## Calculated shear modulus and density of crystals of four elements

Here are the shear modulus and density I calculated for 11 crystals of four elements, using PET-OMAD-S as implemented in UPET.

| crystal | structure | shear modulus (GPa) | density (g/cm³) |
|---|---|---|---|
| Zn2Cd4Se3S3 | Pm | 19.2 | 5.169 |
| Sr4H4Br3Cl | I4mm | 21.5 | 4.282 |
| AlInBiAs | Pmm2 | 19.4 | 5.934 |
| HfTi2TaSi4 | Pm | 100.4 | 7.787 |
| GaInSb2N4 | R3m | 11.1 | 6.559 |
| NbV2WGe8 | Pmmm | 109.2 | 8.930 |
| YMg2SbC | P4/mmm | 61.3 | 4.675 |
| KSn2PCl6 | P4/mmm | 7.1 | 2.909 |
| Al3NiRhRu | P4mm | 100.7 | 7.494 |
| Ti2NbVSi8 | Amm2 | 90.1 | 4.651 |
| Nb2V2WC5 | R-3m | 151.5 | 8.858 |

- The shear modulus follows the density fairly well, in the sense that crystals whose density is higher mostly have a higher shear modulus too.
- An example that does not follow the pattern is GaInSb2N4, whose density of 6.559 g/cm³ exceeds the 4.651 g/cm³ of Ti2NbVSi8, while the shear modulus of GaInSb2N4 (11.1 GPa) is lower than that of Ti2NbVSi8 (90.1 GPa).
- If you separate out the 3 crystals that contain niobium, their mean shear modulus is 116.9 GPa, against 42.6 GPa for the remaining ones.
- Of all the crystals in the table, Nb2V2WC5 has the highest shear modulus, at 151.5 GPa, while KSn2PCl6 has the lowest, at 7.1 GPa.